# A table of density of states near the Fermi level and mean nearest-neighbour distance for crystals that contain bismuth

This table collects calculated values for 13 crystals that contain bismuth. The properties shown are density of states near the Fermi level and mean nearest-neighbour distance, and every value comes from PBEsol calculations in VASP.

```json
[
  {"crystal": "InNi4Bi (F-43m)", "DOS within 0.2 eV of the Fermi level (states/eV per atom)": 0.652, "mean nearest-neighbour distance (Å)": 2.6071},
  {"crystal": "ZrCu2Bi2 (P-3m1)", "DOS within 0.2 eV of the Fermi level (states/eV per atom)": 0.418, "mean nearest-neighbour distance (Å)": 2.7046},
  {"crystal": "AlGa3Bi3As (Pmm2)", "DOS within 0.2 eV of the Fermi level (states/eV per atom)": 0.069, "mean nearest-neighbour distance (Å)": 2.6476},
  {"crystal": "TiAlBi2O6 (P4/mmm)", "DOS within 0.2 eV of the Fermi level (states/eV per atom)": 0.313, "mean nearest-neighbour distance (Å)": 2.0671},
  {"crystal": "Li2AgBi (F-43m)", "DOS within 0.2 eV of the Fermi level (states/eV per atom)": 0.068, "mean nearest-neighbour distance (Å)": 2.9115},
  {"crystal": "Li2AgBi (Heusler)", "DOS within 0.2 eV of the Fermi level (states/eV per atom)": 0.314, "mean nearest-neighbour distance (Å)": 2.8582},
  {"crystal": "ErNiBi (half-Heusler)", "DOS within 0.2 eV of the Fermi level (states/eV per atom)": 1.785, "mean nearest-neighbour distance (Å)": 2.7660},
  {"crystal": "CdBi2O6 (P-31m)", "DOS within 0.2 eV of the Fermi level (states/eV per atom)": 0.328, "mean nearest-neighbour distance (Å)": 2.1486},
  {"crystal": "NaBi3 (P6_3/mmc)", "DOS within 0.2 eV of the Fermi level (states/eV per atom)": 0.469, "mean nearest-neighbour distance (Å)": 3.4376},
  {"crystal": "Cu3BiTe4 (I-42m)", "DOS within 0.2 eV of the Fermi level (states/eV per atom)": 0.557, "mean nearest-neighbour distance (Å)": 2.5844},
  {"crystal": "AgBi3As2Te2 (P-4m2)", "DOS within 0.2 eV of the Fermi level (states/eV per atom)": 0.349, "mean nearest-neighbour distance (Å)": 2.8194},
  {"crystal": "CuBi (rock salt)", "DOS within 0.2 eV of the Fermi level (states/eV per atom)": 0.454, "mean nearest-neighbour distance (Å)": 2.7615},
  {"crystal": "BiSb6 (C2/m)", "DOS within 0.2 eV of the Fermi level (states/eV per atom)": 0.511, "mean nearest-neighbour distance (Å)": 3.0676}
]
```

Of all the crystals in the table, NaBi3 has the largest mean nearest-neighbour distance, at 3.4376 Å, and TiAlBi2O6 has the smallest mean nearest-neighbour distance, at 2.0671 Å. The density of states near the Fermi level and the mean nearest-neighbour distance show no clear connection in these results. For TiAlBi2O6 the density of states near the Fermi level is 0.313 states/eV per atom, and for Li2AgBi (Heusler) it is 0.314 states/eV per atom, which is very close. The mean nearest-neighbour distance of the two is not close at all: 2.0671 Å compared with 2.8582 Å.

It is worth keeping in mind that these calculations do not show whether every crystal here can be made. Some are known only on paper.